**The band gap and electron affinity of films with (110) faces that contain tin from calculation**

We start with 9 films with (110) faces that contain tin. Their band gap and electron affinity were calculated with LDA in CP2K 2026.2, and the table shows the results.

```
crystal            crystal structure                    film  band gap (eV)  electron affinity (eV)
ZrNiSn(110)             half-Heusler                   4.3 Å           0.26                     4.1
Ti3Sn3Se2S10(110)                  –  8 Å, Se at the surface           0.51                     5.7
TiSnS4(110)                        –   8 Å, S at the surface           0.55                     5.6
SnSe(110)                  rock salt                   8.4 Å           0.56                     4.2
PbSnS2(110)                   P4/mmm                   5.9 Å           1.33                     3.3
Sn(110)                      diamond         4.6 Å, H-capped           1.62                     3.3
GeSn(110)                zinc blende         4.3 Å, H-capped           1.75                     3.0
Mg2ZnSnO4(110)                     –  8 Å, Sn at the surface           1.84                     2.9
SiGe2Sn(110)                   I-42d         4.2 Å, H-capped           2.06                     2.8
```

At one end of the range is Ti3Sn3Se2S10(110), whose electron affinity is largest in the table at 5.7 eV, and at the other end is SiGe2Sn(110), whose electron affinity is smallest, at 2.8 eV. A larger band gap and a smaller electron affinity tend to go together in these crystals, even if not every crystal fits the pattern. Not every pair follows this pattern. Compare TiSnS4(110) and ZrNiSn(110): TiSnS4(110) has the larger band gap, 0.55 eV to 0.26 eV, and still its electron affinity, 5.6 eV, is larger than the 4.1 eV of ZrNiSn(110). TiSnS4(110) and SnSe(110) have nearly the same band gap, 0.55 eV and 0.56 eV, but clearly different values of electron affinity: 5.6 eV and 4.2 eV. Averaged over the 3 crystals that contain sulfur, the electron affinity is 4.9 eV. For the remaining crystals the average is 3.4 eV.